# Computed Fermi velocity, mean nearest-neighbour distance and maximum atomic spin moment for a set of crystals that contain boron

Below are 7 crystals that contain boron with their Fermi velocity, mean nearest-neighbour distance and maximum atomic spin moment. All values were calculated with PBE using GPAW.

| crystal | structure | mean Fermi velocity (×10⁵ m/s) | mean nearest-neighbour distance (Å) | max. spin moment of an atom (μB) |
|---|---|---|---|---|
| MnB2 | P6/mmm | 4.899 | 1.905 | 1.78 |
| CoNiB2 | P4/mmm | 4.224 | 2.153 | 0.58 |
| FeBC | P-6m2 | 4.033 | 1.862 | 2.61 |
| RuBC | P-6m2 | 3.896 | 1.924 | 0.83 |
| FePdB2 | Amm2 | 3.629 | 1.996 | 1.53 |
| NbMnB2 | Amm2 | 2.946 | 2.048 | 1.94 |
| CoBC | P-6m2 | 1.916 | 1.851 | 1.58 |

In this table, Fermi velocity and mean nearest-neighbour distance show no clear relation. The highest Fermi velocity in the table belongs to MnB2 (4.899 ×10⁵ m/s), the lowest to CoBC (1.916 ×10⁵ m/s).